**Table of shortest interatomic distance, volume per atom and density for crystals with the diamond structure**

The table below lists the shortest interatomic distance, volume per atom and density of 10 crystals with the diamond structure, all calculated with PBE in the unnamed plane-wave code.

```
crystal  shortest distance (Å)  volume per atom (Å³)  density (g/cm³)
Sn                        2.88                 36.86             5.35
Cr                        2.21                 16.54             5.22
Li                        2.56                 25.61             0.45
Na                        3.28                 52.06             0.73
Zr                        2.72                 31.07             4.90
Be                        2.12                 14.68             1.02
Ga                        2.55                 25.43             4.55
Rh                        2.39                 20.98             8.16
B                         1.75                  8.31             2.16
Zn                        2.52                 24.70             4.39
```

The highest density belongs to Rh (8.16 g/cm³). The lowest density belongs to Li (0.45 g/cm³). Sorting by density leaves the shortest interatomic distance without a clear pattern.

PBE usually gives volumes slightly larger than measured ones, and so densities that are slightly too low.